For 10 crystals that contain nickel, the net spin moments per atom were calculated at the SCAN level using VASP. The results are collected in the following table. The geometries used here come from an earlier relaxation with r2SCAN. The mean atomic mass is not a result of the calculations. It follows directly from the chemical formula.

```
crystal           net moment per atom (μB)  mean atomic mass (u)
Ni3TeO6 (R3)                          0.20                    40
LaNi4Pd (Cmmm)                        0.29                    80
Fe6NiPt (P4/mmm)                      2.32                    74
NiO (rock salt)                       1.00                    37
ScNi5 (P6/mmm)                        0.32                    56
Co6Ni2Si3Ge (Pm)                      0.38                    52
Mn2FeNiO6 (R3)                        1.20                    32
LaNi2Pd3 (Cmmm)                       0.25                    96
Hf2FeNiO6 (R3)                        0.60                    57
BaNi4O8 (R-3m)                        0.16                    38
```

At one end of the net spin moment per atom range stands Fe6NiPt with 2.32 μB. At the other end stands BaNi4O8 with 0.16 μB. Plotting the net spin moment per atom against the mean atomic mass for these entries gives no recognizable trend. Of the crystals in the table, 3 contain iron. Their mean net spin moment per atom is 1.37 μB, against 0.37 μB for the others.